The mean nearest-neighbour distance and work function of 9 films that contain lanthanum were calculated with the unnamed code at the PBEsol level and are collected in the table.

```
crystal          crystal structure                     film  mean nearest-neighbour distance (Å)  work function (eV)
LaMnSi2(001)                  Cmcm                    8.0 Å                                 2.51                 3.7
LaLu(11-20)                WC type                    7.1 Å                                 3.39                 2.9
LaScSb(100)                 I4/mmm                    9.0 Å                                 3.09                 3.3
La2BC3(001)                      –   13 Å, B at the surface                                 1.76                 5.8
LaCoO3(11-20)                 R-3c                    8.1 Å                                 1.97                 4.9
ThLa2Cd6(11-20)                  –   8 Å, La at the surface                                 3.03                 3.7
Na2LaSn(100)                     –  10 Å, La at the surface                                 3.20                 2.9
LaSb(001)                rock salt                   13.1 Å                                 3.19                 3.9
LaYAl6(11-20)                P-6m2                    6.4 Å                                 2.81                 3.6
```

The mean nearest-neighbour distance generally runs against the work function: where one is larger, the other is usually smaller. One exception is LaSb(001), whose work function of 3.9 eV is larger than the 3.6 eV of LaYAl6(11-20), whilst its mean nearest-neighbour distance, 3.19 Å, is larger than 2.81 Å.